**Volume per atom and density, crystals of space group P3m1**

Table lists 11 crystals of space group P3m1 with volume per atom and density, calculated with PBEsol in VASP 6.6.1. The mean atomic mass column comes from the formula, not from the calculations.

```
crystal    volume per atom (Å³)  mean atomic mass (u)  density (g/cm³)
CsAu3IN                    31.3                144.12             7.66
Ir3Ru4                     13.7                140.13            17.04
CoAuSn2                    19.1                123.33            10.74
Cd2TeS                     29.3                 96.12             5.45
InCuAg                     17.1                 95.41             9.29
KAlTe2                     38.2                 80.32             3.49
Ga3Sb2N                    22.6                 77.78             5.72
Ga6SbAs5                   23.7                 76.23             5.34
HfVCN                      10.1                 63.86            10.48
Ni3Si5Bi                   15.1                 58.39             6.43
Cr2Mo2CN3                   9.0                 43.74             8.07
```

KAlTe2 has the largest volume per atom in the table, 38.2 Å³. Cr2Mo2CN3 has the smallest, 9.0 Å³. Where the volume per atom is larger, the density is mostly lower. Counterexample: volume per atom of CoAuSn2 is larger than that of Cr2Mo2CN3 (19.1 Å³, 9.0 Å³), yet the density of CoAuSn2 is higher (10.74 g/cm³, 8.07 g/cm³). CoAuSn2 is the denser of the two even though its volume per atom is larger. The reason is atomic mass: the mean for CoAuSn2 is 123.33 u, against 43.74 u for Cr2Mo2CN3. CsAu3IN and Ga3Sb2N also go against the trend: CsAu3IN has the larger volume per atom (31.3 Å³ vs. 22.6 Å³), but its density is higher (7.66 g/cm³ vs. 5.72 g/cm³). The mean atomic mass of CsAu3IN is 144.12 u, that of Ga3Sb2N is 77.78 u. This is why CsAu3IN ends up denser than Ga3Sb2N despite its larger volume per atom.